**Formation energy, effective hole mass and minimum direct gap across a set of crystals of four elements**

The table below gives the formation energy, effective hole mass and minimum direct gap of 8 crystals of four elements, calculated with PBEsol in VASP 6.6.1.

| crystal | structure | formation energy (eV/atom) | hole mass (mₑ) | minimum direct gap (eV) |
|---|---|---|---|---|
| ScAl2Ga2N5 | R3m | -1.1362 | 0.7 | 2.58 |
| PtSn3Se2S6 | C2 | -0.4242 | 0.9 | 0.81 |
| Cd4Sn2Te3Se3 | P3m1 | -0.2971 | 0.3 | 0.33 |
| AlGaAsN | I2_12_12_1 | -0.5330 | 1.7 | 1.32 |
| Zn3CdHgTe5 | Cm | -0.3370 | 0.1 | 0.56 |
| SiGeP2O | P2_1 | -0.6053 | 0.6 | 1.20 |
| LuAl2InO6 | Cm | -2.8869 | 3.4 | 3.19 |
| Al3InSb2As2 | Pmm2 | -0.1982 | 0.1 | 0.37 |

If we split the table, the 4 crystals that contain aluminium average 1.5 mₑ in effective hole mass, and the rest average 0.5 mₑ. In most cases, going to a crystal with a larger minimum direct gap also brings a larger effective hole mass. A counterexample is Zn3CdHgTe5, which has a larger minimum direct gap than Cd4Sn2Te3Se3 (0.56 eV against 0.33 eV) and still an effective hole mass that is smaller (0.1 mₑ against 0.3 mₑ).